### Table of densities of states near the Fermi level for crystals that contain tin

Calculations with PBEsol, carried out in FLEUR MaX-R8.1, gave the densities of states near the Fermi level of 9 crystals that contain tin shown in the table. The mean atomic mass column was determined from the composition alone and did not depend on the calculations.

| crystal | structure | DOS within 0.2 eV of the Fermi level (states/eV per atom) | mean atomic mass (u) |
|---|---|---|---|
| SrSn2Sb2 | P-3m1 | 0.557 | 114 |
| SnSbF | P-6m2 | 0.470 | 86 |
| In5Sn | C2/m | 0.467 | 115 |
| ZnNiSn2 | P-3m1 | 0.385 | 90 |
| Sr2NbSnO6 | P4/mmm | 0.324 | 48 |
| Li2InSn | Heusler | 0.292 | 62 |
| Au5Sn | C2 | 0.279 | 184 |
| SrSi2Sn2 | P-3m1 | 0.262 | 76 |
| Cu3Ag3SnBi | Pmm2 | 0.262 | 105 |

Within this table, the mean atomic mass could not be predicted from the density of states near the Fermi level.